Below are 7 sheets that contain zirconium. Their ionisation energy, minimum direct gap and electron affinity were calculated with PBE0@PBE. The program was GPAW 26.7.0. Structure relaxation was done separately, with r2SCAN+D3(BJ).

<table>
<tr><th>crystal</th><th>form</th><th>ionisation energy (eV)</th><th>minimum direct gap (eV)</th><th>electron affinity (eV)</th></tr>
<tr><td>ZrIN</td><td>2 layers</td><td>6.793</td><td>3.2</td><td>3.60</td></tr>
<tr><td>ZrHf4Se10</td><td>single layer</td><td>6.366</td><td>2.9</td><td>4.30</td></tr>
<tr><td>ZrHf3Se8</td><td>single layer</td><td>6.370</td><td>2.1</td><td>4.33</td></tr>
<tr><td>Zr2Hf3SeS9</td><td>single layer</td><td>7.108</td><td>2.8</td><td>4.39</td></tr>
<tr><td>Zr2Se3S</td><td>2 layers</td><td>6.538</td><td>2.1</td><td>4.47</td></tr>
<tr><td>Zr2PtSnS8</td><td>single layer</td><td>7.298</td><td>2.5</td><td>4.81</td></tr>
<tr><td>ZrSn3S8</td><td>2 layers</td><td>7.595</td><td>2.9</td><td>5.13</td></tr>
</table>

ZrSn3S8 has the highest ionisation energy, with 7.595 eV. ZrHf4Se10 has the lowest, with 6.366 eV. As a rule, a larger electron affinity goes with a higher ionisation energy in this table.

Not every pair follows the trend. For ZrHf3Se8, the electron affinity is 4.33 eV and the ionisation energy is 6.370 eV. For ZrIN, they are 3.60 eV and 6.793 eV. So ZrHf3Se8 has the larger electron affinity but the lower ionisation energy. Averaged over the 4 crystals that contain selenium, the ionisation energy is 6.595 eV. Averaged over the others, it is 7.229 eV.